For 13 fluorine interstitials, the following table gives the defect formation energy and maximum shift of a host atom. All values were calculated with SevenNet-0, using SevenNet.

```
crystal,crystal structure,defect,defect formation energy (eV),max. shift of a host atom (Å)
AlGaInSb3,P3m1,"F interstitial, cell of 25 atoms",-2.366,1.1
PbS,rock salt,"F interstitial, cell of 33 atoms",-2.292,0.4
Si5Sn3,Pmm2,"F interstitial, cell of 33 atoms",-2.007,0.1
Ge2Sn,P3m1,"F interstitial, cell of 25 atoms",-1.974,0.0
ScGa2N3,P6_3mc,"F interstitial, cell of 49 atoms",-1.974,0.1
Ga5SbAs4,R3m,"F interstitial, cell of 31 atoms",-1.884,0.3
Si3Ge,R3m,"F interstitial, cell of 29 atoms",-1.881,0.6
CdS,wurtzite,"F interstitial, cell of 37 atoms",-1.733,0.2
Ca3Cu2Cl2O4,I4/mmm,"F interstitial, cell of 45 atoms",-1.642,0.4
La2Ti2O7,Cmc2_1,"F interstitial, cell of 45 atoms",-1.515,0.8
Zr3HfO8,Pmm2,"F interstitial, cell of 25 atoms",0.109,0.2
RuO2,P4_2/mnm,"F interstitial, cell of 25 atoms",0.175,0.6
Li2TaNbO6,R3,"F interstitial, cell of 41 atoms",0.282,0.2
```

Looking down the column for defect formation energy, we find the highest value for the F interstitial in Li2TaNbO6 (0.282 eV) and the lowest for the F interstitial in AlGaInSb3 (-2.366 eV). Ordering the crystals by defect formation energy does not bring any evident order to their maximum shift of a host atom.

Each defect is taken to be neutral, and its energy is calculated for atoms exchanged with the pure elements.